### The distance to the site's neighbours and change in volume per atom of point defects in crystals that contain hafnium

The table below gives the distance to the site's neighbours and change in volume per atom of 7 point defects in crystals that contain hafnium, calculated with HSE06 in the unnamed code.

```
crystal  crystal structure                      defect  mean distance to neighbours (Å)  change in volume (%)
HfSiC2               P-4m2   B-doped, cell of 32 atoms                           2.1599                   0.9
Hf2TiN3             P2_1/m                      25% Zr                           2.2643                   0.3
HfO2              P4_2/nmc  Er-doped, cell of 24 atoms                           2.1619                   0.3
HfCu2P2              P-3m1  Sc-doped, cell of 30 atoms                           2.6666                   0.1
ZrHfV4               F-43m  Ti-doped, cell of 24 atoms                           2.9671                  -0.3
ZrHfN2               P-6m2  Mo-doped, cell of 36 atoms                           2.2399                  -1.1
HfFe2          cubic Laves                      25% Ta                           2.9746                  -1.4
```

- Compare distance to the site's neighbours and change in volume per atom and you find that the larger the distance to the site's neighbours, the smaller the change in volume per atom, in most but not all cases.
- A counterexample is Sc-doped HfCu2P2, which has a larger distance to the site's neighbours than Mo-doped ZrHfN2 (2.6666 Å against 2.2399 Å) and still a change in volume per atom that is larger (0.1 % against -1.1 %).
- A similar distance to the site's neighbours does not mean a similar change in volume per atom. For Ti-doped ZrHfV4 the values are 2.9671 Å and -0.3 %, for HfFe2 with 25% Ta they are 2.9746 Å and -1.4 %.